Computed width of the top valence band and shortest interatomic distance for crystals with the rock-salt structure

The table below lists the width of the top valence band and shortest interatomic distance of 10 crystals with the rock-salt structure, calculated with PBEsol in the unnamed plane-wave code. Unlike the other columns, the mean atomic mass is not calculated but is determined by the formula alone.

```
crystal  top valence band width (eV)  mean atomic mass (u)  shortest distance (Å)
KF                               0.4                 29.05                  2.653
KCl                              0.5                 37.27                  3.121
NaCl                             0.8                 29.22                  2.801
LiF                              1.0                 12.97                  2.004
BaTe                             1.1                132.47                  3.471
LiCl                             1.2                 21.20                  2.532
MgO                              1.8                 20.15                  2.107
YN                               2.3                 51.46                  2.428
AgCl                             2.6                 71.66                  2.724
MgSe                             2.6                 51.64                  2.725
```

Crystals with a higher mean atomic mass tend to have a larger shortest interatomic distance as well, although the relation is not strict. AgCl departs from this tendency: its mean atomic mass is higher than that of KCl (71.66 u against 37.27 u), yet its shortest interatomic distance is smaller (2.724 Å against 3.121 Å). Another case of this kind concerns YN and KF. Of the two, YN has the higher mean atomic mass, 51.46 u as opposed to 29.05 u, whereas its shortest interatomic distance is smaller: 2.428 Å against 2.653 Å for KF. As one element is replaced by its heavier group neighbours (LiCl 2.532 Å, NaCl 2.801 Å, KCl 3.121 Å), the shortest interatomic distance grows steadily. The shortest interatomic distance ranges from 2.004 Å for LiF to 3.471 Å for BaTe.